The table below lists the distance to the site's neighbours and change in volume per atom of 14 point defects in crystals that contain aluminium, all calculated with r2SCAN in the unnamed plane-wave code.

```
crystal,crystal structure,defect,mean distance to neighbours (Å),change in volume (%)
AlSb,zinc blende,"Hg-doped, cell of 54 atoms",2.77,0.489
Al2Cu,I4/mcm,25% Mg,2.69,7.443
AlGaInSb3,Cm,"Si-doped, cell of 36 atoms",2.52,-1.462
AlN,wurtzite,"Ge-doped, cell of 48 atoms",2.27,3.806
Al2Pd,antifluorite,6.25% Pt,2.55,-0.012
Al,fcc,6.25% Ta,2.83,0.205
AlP,zinc blende,"Cl-doped, cell of 54 atoms",2.65,0.205
GaAlAs2,P3m1,"Sn-doped, cell of 48 atoms",2.63,1.596
AlAs,zinc blende,"Sn-doped, cell of 54 atoms",2.62,0.710
Al2Ru,I4/mmm,"Ge-doped, cell of 48 atoms",2.80,0.084
Al3Pt2,P-3m1,"Zn-doped, cell of 45 atoms",2.80,0.013
Ti3Al,P6_3/mmc,"Sc-doped, cell of 24 atoms",2.92,1.514
AlNi,CsCl type,"Pt-doped, cell of 32 atoms",2.58,0.743
AlRu,CsCl type,"Co-doped, cell of 32 atoms",2.55,-0.780
```

Across this set, knowing the change in volume per atom of a crystal says little about its distance to the site's neighbours. Across the table, the change in volume per atom ranges from -1.462 % for Si-doped AlGaInSb3 to 7.443 % for Al2Cu with 25% Mg.